# Crystals of space group R-3m: mean nearest-neighbour distance and density of states near the Fermi level

The table below lists mean nearest-neighbour distance and density of states near the Fermi level for 11 crystals of space group R-3m, calculated with PBE in VASP.

```
crystal     mean nearest-neighbour distance (Å)  DOS within 0.2 eV of the Fermi level (states/eV per atom)
NiAg                                       2.71                                                      1.047
Co3Pd2                                     2.56                                                      1.037
ZrMoN2                                     2.23                                                      0.545
Li2Mg4NiPt                                 2.75                                                      0.420
Hf2Ti3N5                                   2.18                                                      0.396
Cu5Ge2                                     2.48                                                      0.324
MgPb                                       3.19                                                      0.319
Cd2SbI                                     3.06                                                      0.302
Hf4VC5                                     2.27                                                      0.285
Ca4Cu2PbBi                                 3.16                                                      0.284
TiPbN2                                     2.27                                                      0.154
```

Mean nearest-neighbour distance is largest for MgPb (3.19 Å) and smallest for Hf2Ti3N5 (2.18 Å). Across these crystals, density of states near the Fermi level and mean nearest-neighbour distance vary without a clear connection. For Cu5Ge2 and MgPb, density of states near the Fermi level is nearly equal at 0.324 states/eV per atom and 0.319 states/eV per atom, while mean nearest-neighbour distance differs clearly, 2.48 Å against 3.19 Å.